Record of minimum direct gap and formation energy for crystals of three elements

The table below lists the minimum direct gap and formation energy of 10 crystals of three elements, all calculated with PBEsol in GPAW.

| crystal | minimum direct gap (eV) | formation energy (eV/atom) |
|---|---|---|
| Al2GaF9 (P4/mmm) | 5.705 | -3.181 |
| Rb3I2Br (P4/mmm) | 3.541 | -1.700 |
| ZrGeO4 (Pmma) | 2.597 | -2.544 |
| La2SeO2 (P-3m1) | 2.489 | -3.131 |
| Li2SnCl6 (Fm-3m) | 2.162 | -1.200 |
| Zn4SiS6 (Cc) | 1.581 | -0.720 |
| Al4AsP3 (P-4m2) | 1.363 | -0.537 |
| K5NaSe3 (P-62m) | 1.171 | -0.914 |
| Cu5AuI6 (P3m1) | 0.766 | -0.229 |
| Ca3SiSe (P3m1) | 0.752 | -0.818 |

The formation energy ranged from -3.181 eV/atom for Al2GaF9 up to -0.229 eV/atom for Cu5AuI6. Crystals with a larger minimum direct gap mostly had a lower formation energy. Rb3I2Br and La2SeO2 were one exception. Although Rb3I2Br had the larger minimum direct gap (3.541 eV, against 2.489 eV for La2SeO2), its formation energy of -1.700 eV/atom was higher than the -3.131 eV/atom of La2SeO2.